**Computed density of states near the Fermi level and substitution energy for arsenic-doped crystals**

The following table gives calculated values for 13 arsenic-doped crystals. The density of states near the Fermi level and substitution energy were computed with PBE+D3(BJ), and all runs were performed with VASP.

```
crystal     crystal structure                      defect  DOS within 0.4 eV of the Fermi level (states/eV per atom)  substitution energy (eV)
HfWTe2S2                P-6m2  As-doped, cell of 24 atoms                                                       0.49                      0.72
TiWTe2S2                P-6m2  As-doped, cell of 24 atoms                                                       0.46                      0.20
NbMoSe4                 P-6m2  As-doped, cell of 24 atoms                                                       0.43                      1.62
NbWSe4                  P-3m1  As-doped, cell of 36 atoms                                                       0.42                      1.64
TaMoSeS3                 P3m1  As-doped, cell of 24 atoms                                                       0.38                      1.52
TaMoS4                  P-6m2  As-doped, cell of 24 atoms                                                       0.37                      2.37
Ti2Se3S                  P3m1  As-doped, cell of 24 atoms                                                       0.35                      1.45
Bi3Se4                   R-3m  As-doped, cell of 28 atoms                                                       0.34                      0.79
ZrHfTi2Se8               P2/m  As-doped, cell of 24 atoms                                                       0.32                      1.73
ZrHfTe3Se                P3m1  As-doped, cell of 36 atoms                                                       0.30                      0.79
Pt2TeS3                  P3m1  As-doped, cell of 24 atoms                                                       0.29                      0.29
ReMo3S8                  Pmm2  As-doped, cell of 24 atoms                                                       0.28                      1.43
HfTiSe2S2                  Pm  As-doped, cell of 24 atoms                                                       0.24                      1.72
```

For these crystals, density of states near the Fermi level and substitution energy appear to vary independently of each other. The 3 crystals that contain tungsten have a mean density of states near the Fermi level of 0.46 states/eV per atom, compared with 0.33 states/eV per atom for the others. The energies listed are for neutral defects, the atoms being exchanged with the pure elements.